# Table of ionisation energy and minimum direct gap for films with (110) faces

Each row of the table corresponds to one of 8 films with (110) faces and gives its ionisation energy and minimum direct gap. The values were calculated with PBE+D3(BJ) using GPAW 26.7.0. The crystal structures used here had already been relaxed with PBEsol before these calculations were run.

| crystal | crystal structure | film | ionisation energy (eV) | minimum direct gap (eV) |
|---|---|---|---|---|
| CsCl(110) | CsCl type | 11.5 Å | 5.417 | 4.461 |
| SiO2(110) | rutile | 14.8 Å | 7.864 | 3.951 |
| NaI(110) | rock salt | 6.8 Å | 5.399 | 2.966 |
| GaP(110) | zinc blende | 3.8 Å | 5.496 | 2.209 |
| GeO2(110) | rutile | 12.5 Å | 7.776 | 1.378 |
| InCuSe2(110) | I-42d | 6.1 Å | 5.102 | 0.971 |
| GaCuSe2(110) | I-42d | 5.9 Å | 5.275 | 0.931 |
| Mg2Si(110) | antifluorite | 11.2 Å | 3.901 | 0.395 |

The minimum direct gap ranges from 0.395 eV for Mg2Si(110) up to 4.461 eV for CsCl(110). The ionisation energies and minimum direct gaps in the table broadly rise together, so that a crystal with a higher ionisation energy usually also has a larger minimum direct gap. An example that runs the other way is GeO2(110), whose ionisation energy of 7.776 eV is higher than the 5.417 eV of CsCl(110), while its minimum direct gap, 1.378 eV, is smaller than the 4.461 eV found for CsCl(110).